## Defect formation energy and outward shift of the neighbours of point defects in crystals that contain sulfur

MACE-MPA-0+D3(BJ) calculations performed in MACE provide the defect formation energy and outward shift of the neighbours of the 9 point defects in crystals that contain sulfur collected here.

```
crystal	crystal structure	defect	defect formation energy (eV)	mean outward shift of neighbours (Å)
In4Se3S	P3m1	S-on-Se antisite (site 3 of 3), cell of 32 atoms	-0.183	-0.05
ZrHfSeS3	P3m1	Se-on-S antisite (site 3 of 3), cell of 24 atoms	0.455	0.03
ZrHf3Se3S5	Pm	S vacancy (site 4 of 5), cell of 23 atoms	3.783	0.14
GaInS2	P6_3mc	Ga-on-In antisite, +1.5% biaxial strain in the (0001) plane, cell of 32 atoms	-0.260	-0.15
ZnCd3S4	P3m1	Cd-on-Zn antisite, cell of 32 atoms	0.160	0.14
Mo2Se3S	P3m1	S-on-Se antisite (site 1 of 3), cell of 24 atoms	-0.436	-0.02
W2TeSeS2	P3m1	Se-on-Te antisite, cell of 24 atoms	-0.992	-0.07
Ce2TeS2	P-3m1	S-on-Te antisite, cell of 30 atoms	-0.553	-0.16
InS	P-6m2	S-on-In antisite (site 1 of 2), cell of 32 atoms	3.670	0.02
```

The S vacancy in ZrHf3Se3S5 and the Se-on-Te antisite in W2TeSeS2 mark the two ends of the defect formation energy range, at 3.783 eV and −0.992 eV respectively. A higher defect formation energy is, for most entries, accompanied by a larger outward shift of the neighbours. The trend does not hold for the S-on-In antisite in InS and the Cd-on-Zn antisite in ZnCd3S4. Although the defect formation energy of the S-on-In antisite in InS, 3.670 eV, is higher than that of the Cd-on-Zn antisite in ZnCd3S4, 0.160 eV, the outward shift of the neighbours of the S-on-In antisite in InS (0.02 Å) is smaller than that of the Cd-on-Zn antisite in ZnCd3S4 (0.14 Å). The defects are neutral, and their energies refer to atoms exchanged with the pure elements.